**Crystals of space group Pc: longitudinal speed of sound and volume per atom**

All 9 crystals of space group Pc in the table were run with PET-OMAD-S in UPET, and the columns give longitudinal speed of sound and volume per atom.

| crystal | longitudinal speed of sound (km/s) | volume per atom (Å³) |
|---|---|---|
| Mg2SiGeN4 | 8.657 | 11.22 |
| Mg2SiSnN4 | 7.616 | 12.25 |
| VMo3C2 | 7.286 | 11.81 |
| TaNbN2 | 6.938 | 10.67 |
| HfWO4 | 5.739 | 10.77 |
| HfTiS4 | 4.907 | 18.48 |
| TaNbBi2 | 3.690 | 22.41 |
| GeSeS | 2.928 | 25.07 |
| Cd2Pb2TeSe2S | 2.750 | 25.92 |

By and large, the volume per atom is smaller for crystals whose longitudinal speed of sound is higher. An exception shows up with Mg2SiSnN4, whose longitudinal speed of sound of 7.616 km/s is higher than that of HfWO4 (5.739 km/s). Its volume per atom, 12.25 Å³, is nonetheless larger than the 10.77 Å³ of HfWO4. There is also a mismatch between Mg2SiGeN4 and TaNbN2. With 8.657 km/s, Mg2SiGeN4 has a higher longitudinal speed of sound than TaNbN2 at 6.938 km/s, and still the volume per atom of Mg2SiGeN4, 11.22 Å³, is larger than the 10.67 Å³ found for TaNbN2. Splitting the table, the 3 crystals that contain sulfur average 23.16 Å³ in volume per atom, and the others 13.19 Å³. The largest volume per atom in the table belongs to Cd2Pb2TeSe2S at 25.92 Å³, and the smallest to TaNbN2 at 10.67 Å³.